The mean nearest-neighbour distance and density of crystals of four elements

Below are calculated values of the mean nearest-neighbour distance and density for 12 crystals of four elements. The method is MACE-MPA-0, and the program is MACE. Unlike the other columns, the mean atomic mass comes from the formula alone.

```
crystal            mean nearest-neighbour distance (Å)  mean atomic mass (u)  density (g/cm³)
AlCdNiCu (F-43m)                                 2.650                  65.4            7.584
La8Se7SO4 (P1)                                   2.649                  88.0            5.989
LiY3Te2S3 (P-62m)                                2.557                  69.4            2.938
AlIn4SbP4 (I-4)                                  2.519                  73.2            4.553
HfTaGaCo3 (P-6m2)                                2.516                 101.0           12.340
Al8Cd2NiPt (P2/m)                                2.492                  57.9            5.176
Al4Sb2AsP (Cm)                                   2.482                  57.2            3.727
CrMoSiGe (P2_1)                                  2.447                  62.2            7.193
ZrHfGe2N4 (Pmm2)                                 2.252                  58.9            7.606
Ti3Al2W3C4 (P3m1)                                2.222                  66.4            8.957
Sr2ZnMoO6 (I4/m)                                 2.094                  43.3            5.548
V2MoSnO8 (Immm)                                  1.974                  37.0            5.404
```

Crystals with a higher mean atomic mass mostly have a larger mean nearest-neighbour distance as well. There are exceptions. The tendency fails for HfTaGaCo3 and AlCdNiCu. Of the two, HfTaGaCo3 has the higher mean atomic mass, with 101.0 u against 65.4 u. But the mean nearest-neighbour distance of HfTaGaCo3 is smaller: 2.516 Å against 2.650 Å. The mean nearest-neighbour distance of AlCdNiCu is 2.650 Å, the largest in the table. The mean nearest-neighbour distance of V2MoSnO8 is 1.974 Å, the smallest.